The table below lists the mean nearest-neighbour distance and work function of 14 films that contain potassium, calculated with PBEsol in Quantum ESPRESSO 7.5.

| crystal | crystal structure | film | mean nearest-neighbour distance (Å) | work function (eV) |
|---|---|---|---|---|
| KPb2(001) | – | 8 Å, Pb at the surface | 3.195 | 4.4 |
| KLi2(001) | – | 8 Å, Li at the surface | 3.255 | 2.8 |
| KPtS6I(11-20) | P312 | 9.2 Å | 2.356 | 5.2 |
| KNi2Se2(101) | I4/mmm | 11.1 Å | 2.480 | 4.3 |
| Cs2K(001) | – | 8 Å, Cs at the surface | 4.950 | 2.0 |
| K2Ag2Au(100) | – | 7 Å, Ag at the surface | 2.936 | 3.0 |
| KTiSe2(11-20) | R3m | 5.6 Å | 2.660 | 3.2 |
| K2Cu2Au(100) | – | 7 Å, Cu at the surface | 2.805 | 2.7 |
| CsK3(110) | P4/mmm | 15.1 Å | 4.586 | 2.3 |
| KSnAs(10-10) | P6_3mc | 14.2 Å | 2.874 | 3.5 |
| K5Sr2As3(100) | I4/mmm | 8.1 Å | 3.236 | 2.5 |
| KBaSr2(010) | – | 13 Å, K at the surface | 4.077 | 2.4 |
| K2Ni2Au(100) | – | 7 Å, Ni at the surface | 2.720 | 2.8 |
| KLaNb2O6(100) | I-42m | 8.5 Å | 2.072 | 3.0 |

At the top of the work function range sits KPtS6I(11-20) with 5.2 eV. At the bottom is Cs2K(001) with 2.0 eV. Where mean nearest-neighbour distance is larger, work function is usually smaller. Against the tendency, KPb2(001) shows a larger mean nearest-neighbour distance than KLaNb2O6(100) (3.195 Å vs. 2.072 Å), while its work function is larger (4.4 eV vs. 3.0 eV). Similar mean nearest-neighbour distance does not guarantee similar work function: KPb2(001) (3.195 Å, 4.4 eV) and K5Sr2As3(100) (3.236 Å, 2.5 eV) are a case in point.